None of the values below were measured. The density, mean nearest-neighbour distance and band gap of these 9 crystals that contain yttrium were calculated with PBEsol in VASP 6.6.1. Of all the numbers in the table, only the mean atomic mass is fixed by the formula instead of calculated.

```
crystal    structure  density (g/cm³)  mean nearest-neighbour distance (Å)  mean atomic mass (u)  band gap (eV)
YTiC4           Pmmm             5.50                                1.843                  30.8            0.0
Y3Ge6N11        P4bm             5.33                                1.902                  42.8            2.7
Y2TeO6           R-3             4.32                                1.982                  44.6            3.0
YFeO3           R-3c             6.15                                1.985                  38.5            0.0
Y6AlGaN8        P3m1             5.00                                2.045                  46.4            1.1
Y2GaInO6       P-3m1             5.45                                2.169                  45.8            1.2
YSc2In2N5     I4/mmm             6.38                                2.244                  47.8            0.4
YNbCu2Si4       P4mm             5.65                                2.511                  52.7            0.0
Y3Sb2S         P-3m1             5.83                                2.923                  90.4            0.0
```

Where the band gap is larger, the density is mostly lower. Not every pair fits. With a band gap of 0.4 eV, YSc2In2N5 is ahead of YTiC4 at 0.0 eV, but its density of 6.38 g/cm³ is higher than the 5.50 g/cm³ of YTiC4. YSc2In2N5 tops the list for density with 6.38 g/cm³, while Y2TeO6 comes last with 4.32 g/cm³.

As a rule, PBEsol gives band gaps that are smaller than those found by measurement.